## A table of crystals that contain carbon and their volume per atom and density

Here we look at 9 crystals that contain carbon. For each one, the table gives the volume per atom and density, calculated with Tersoff using LAMMPS.

```
crystal,volume per atom (Å³),density (g/cm³)
SiC (P4_2/mnm),10.5,3.170
SiC3 (Imm2),8.4,3.163
SiC2 (P-3m1),9.4,3.073
Si5C3 (P3m1),12.1,3.019
Si5C3 (P-43m),12.5,2.939
Si3C (P-4m2),14.3,2.788
Si3C (Fmm2),15.6,2.570
Si7C (Pm),17.0,2.554
Si7C (P3m1),17.5,2.480
```

The density and the volume per atom tend to move in opposite directions: where the density is higher, the volume per atom is mostly smaller. The trend is not followed by SiC and SiC3. The density of SiC is higher (3.170 g/cm³, against 3.163 g/cm³ for SiC3), while the volume per atom of SiC, at 10.5 Å³, is larger than the 8.4 Å³ of SiC3. The volume per atom runs from 8.4 Å³ for SiC3 up to 17.5 Å³ for Si7C (P3m1).